Here 10 boron-doped crystals are set out with their distance to the site's neighbours, change in volume per atom and maximum gap near the Fermi level. None of these figures is measured: each was computed with PBEsol in the unnamed code.

| crystal | crystal structure | defect | mean distance to neighbours (Å) | change in volume (%) | max. gap near the Fermi level (eV) |
|---|---|---|---|---|---|
| ZnGeAs2 | I-42d | B-doped, cell of 32 atoms | 2.124 | -3.4 | 0.404 |
| InP | zinc blende | B-doped, cell of 32 atoms | 2.052 | -4.6 | 0.634 |
| ZnSiP2 | I-42d | B-doped, cell of 32 atoms | 2.015 | -2.8 | 1.139 |
| ZnSe | wurtzite | B-doped, cell of 36 atoms | 2.137 | -1.6 | 1.236 |
| GeC | P3m1 | B-doped, cell of 40 atoms | 2.007 | 0.8 | 1.470 |
| ZnAlPS | R3m | B-doped, cell of 64 atoms | 2.017 | -1.3 | 1.768 |
| GaN | zinc blende | B-doped, cell of 32 atoms | 1.646 | -3.7 | 1.873 |
| Si2Ge3SnN8 | Pm | B-doped, cell of 28 atoms | 1.588 | -3.8 | 2.261 |
| CaZnC2O6 | R-3 | B-doped, cell of 40 atoms | 1.369 | 0.3 | 3.986 |
| MgSiO3 | Cmcm | B-doped, cell of 60 atoms | 1.958 | 1.0 | 4.520 |

The maximum gap near the Fermi level and the distance to the site's neighbours broadly move in opposite directions: the crystals with a larger maximum gap near the Fermi level are, for the most part, those with a smaller distance to the site's neighbours. Compare B-doped ZnSe with B-doped InP: B-doped ZnSe has the larger maximum gap near the Fermi level, 1.236 eV as against 0.634 eV, and yet its distance to the site's neighbours (2.137 Å) is larger than that of B-doped InP (2.052 Å). The largest distance to the site's neighbours in the table belongs to B-doped ZnSe, at 2.137 Å, and the smallest to B-doped CaZnC2O6, at 1.369 Å.